The table lists the minimum direct gap, surface energy and ionisation energy of 6 films that contain calcium, calculated with r2SCAN+D3(BJ)-ATM in the unnamed code.

```
crystal         crystal structure    film  minimum direct gap (eV)  surface energy (J/m²)  ionisation energy (eV)
Ca2NCl(11-20)                R-3m   5.4 Å                      1.0                  1.271                    2.78
SrCaZn4P4(010)               C2/m   6.0 Å                      1.2                  0.977                    4.18
CaSO4(100)                   Cmcm  10.5 Å                      6.6                  0.447                    7.76
Ca2Ge3O8(110)                C2/m  10.3 Å                      3.8                  1.126                    6.85
SrCa4O5(010)                 C2/m   5.1 Å                      1.8                  1.871                    3.29
KCaCO3F(11-20)              P-6m2   5.2 Å                      4.7                  0.599                    5.96
```

A larger minimum direct gap mostly goes with a higher ionisation energy in these crystals. A deviation: SrCa4O5(010) has minimum direct gap 1.8 eV and ionisation energy 3.29 eV, while SrCaZn4P4(010) has minimum direct gap 1.2 eV and ionisation energy 4.18 eV. Although the minimum direct gap of SrCa4O5(010) is larger, its ionisation energy is lower. Of the crystals listed, CaSO4(100) has the highest ionisation energy (7.76 eV) and Ca2NCl(11-20) the lowest (2.78 eV).